**The volume per atom, minimum optical phonon frequency and transverse speed of sound of crystals that contain copper**

What follows is a set of 10 crystals that contain copper, with the volume per atom, minimum optical phonon frequency and transverse speed of sound of each worked out by calculation with EAM in LAMMPS 22 Jul 2025.

```
crystal   structure  volume per atom (Å³)  min. optical phonon at Γ (cm⁻¹)  transverse speed of sound (km/s)
Co2NiCu      P4/mmm                11.230                            198.6                              2.78
CoNi2Cu4       Imm2                11.447                             72.5                              2.72
CoCu           Pmmn                11.466                            120.3                              2.62
CoCu         P4/nmm                11.515                            128.4                              2.54
TiAlCu         Imma                15.207                            -35.9                              2.44
NiCu6Pt      P4/mmm                11.634                            104.5                              2.29
TiAlCu2      P4/mmm                14.576                             89.0                              2.26
Co2CuAg          Cm                13.096                             98.5                              2.08
CoCu2Ag          P2                13.310                             52.5                              1.83
Cu6Au          R-3m                12.833                             30.1                              1.54
```

On the whole, crystals with a larger volume per atom have a lower minimum optical phonon frequency, though the rule is not strict. One pair that breaks the pattern is NiCu6Pt and CoNi2Cu4. Although NiCu6Pt has a larger volume per atom (11.634 Å³, compared with 11.447 Å³ for CoNi2Cu4), its minimum optical phonon frequency is higher (104.5 cm⁻¹, compared with 72.5 cm⁻¹).

Another pair that goes against the trend is TiAlCu2 and Cu6Au. Although TiAlCu2 has a larger volume per atom (14.576 Å³, against 12.833 Å³ for Cu6Au), its minimum optical phonon frequency is higher: 89.0 cm⁻¹ as opposed to 30.1 cm⁻¹. Among the 6 crystals that contain cobalt, the mean minimum optical phonon frequency comes to 111.8 cm⁻¹, whereas the other crystals average 46.9 cm⁻¹. Of all the crystals here, Co2NiCu has the highest minimum optical phonon frequency, at 198.6 cm⁻¹, and TiAlCu the lowest minimum optical phonon frequency, at -35.9 cm⁻¹. The phonon frequencies are tabulated below. By convention, imaginary frequencies are given as negative numbers, and any such value indicates that the structure is unstable in this arrangement.